**Results for crystals that contain aluminium: band gap, effective electron mass and effective hole mass**

For 11 crystals that contain aluminium, the band gap, effective electron mass and effective hole mass were calculated with r2SCAN using VASP 6.6.1, and the results are given below.

<table>
<tr><th>crystal</th><th>structure</th><th>band gap (eV)</th><th>electron mass (mₑ)</th><th>hole mass (mₑ)</th></tr>
<tr><td>Al2Ga3In4BSb10</td><td>C2</td><td>0.346</td><td>0.032</td><td>0.076</td></tr>
<tr><td>AlGa2SbAs2</td><td>Imm2</td><td>0.844</td><td>0.068</td><td>0.136</td></tr>
<tr><td>Al3In2Sb5</td><td>Imm2</td><td>1.031</td><td>0.070</td><td>0.294</td></tr>
<tr><td>YAlN2</td><td>P4/mmm</td><td>0.958</td><td>0.133</td><td>0.296</td></tr>
<tr><td>AlIn3P4</td><td>Pm</td><td>1.623</td><td>0.136</td><td>0.278</td></tr>
<tr><td>AlGa3Cd2Se8</td><td>C2</td><td>2.038</td><td>0.175</td><td>0.399</td></tr>
<tr><td>Y3Al3Ga2N8</td><td>Pm</td><td>1.766</td><td>0.267</td><td>1.490</td></tr>
<tr><td>Y2Sc3Al2InN8</td><td>Pmm2</td><td>1.106</td><td>0.354</td><td>0.440</td></tr>
<tr><td>SrAl2SnO6</td><td>I-42m</td><td>1.438</td><td>0.373</td><td>1.266</td></tr>
<tr><td>BaHfAl2O6</td><td>P4/mmm</td><td>2.501</td><td>0.581</td><td>2.015</td></tr>
<tr><td>Al3InAs4</td><td>P-43m</td><td>1.886</td><td>4.716</td><td>0.249</td></tr>
</table>

A larger effective electron mass generally went together with a larger band gap. SrAl2SnO6 was an exception when compared with AlGa3Cd2Se8. Its effective electron mass was larger, 0.373 mₑ against 0.175 mₑ, and yet its band gap was smaller, 1.438 eV against 2.038 eV. Y2Sc3Al2InN8 and AlIn3P4 formed a further exception: Y2Sc3Al2InN8 had the larger effective electron mass of the two (0.354 mₑ against 0.136 mₑ), yet its band gap of 1.106 eV was smaller than the 1.623 eV of AlIn3P4. The calculated band gap was largest for BaHfAl2O6 (2.501 eV) and smallest for Al2Ga3In4BSb10 (0.346 eV).